**Computed formation energy and lattice parameter a for crystals with the half-Heusler structure**

For 15 crystals with the half-Heusler structure I have computed the formation energy and lattice parameter a with MACE-MPA-0, using MACE. The results are collected in the table below.

| crystal | formation energy (eV/atom) | a (Å) |
|---|---|---|
| SrICl | -2.142 | 7.6112 |
| CeSeO | -1.951 | 6.3623 |
| CeTeO | -1.370 | 6.8047 |
| ScRhTe | -1.064 | 6.2964 |
| CsNaSe | -0.932 | 7.9728 |
| DyNiSb | -0.910 | 6.3625 |
| ThPdSn | -0.904 | 6.8125 |
| LiTbSn | -0.445 | 6.6149 |
| NbNiSi | -0.405 | 5.6549 |
| TaNiSi | -0.357 | 5.6349 |
| VNiSi | -0.330 | 5.4806 |
| LiZnN | -0.306 | 4.9064 |
| MgScGa | -0.268 | 6.4885 |
| AlGaC | 0.831 | 5.4274 |
| NiSnC | 1.163 | 5.5450 |

- No crystal in the table exceeds NiSnC in formation energy (1.163 eV/atom), and none falls below SrICl (-2.142 eV/atom).
- By and large, formation energy and lattice parameter a run against each other in this table.
- A counterexample: ThPdSn (formation energy -0.904 eV/atom, lattice parameter a 6.8125 Å) and CeSeO (formation energy -1.951 eV/atom, lattice parameter a 6.3623 Å). The formation energy of ThPdSn is higher, yet its lattice parameter a is larger.
- Along VNiSi -0.330 eV/atom, NbNiSi -0.405 eV/atom, TaNiSi -0.357 eV/atom, with one element replaced by the next one down its group each time, the formation energy does not move in one direction only.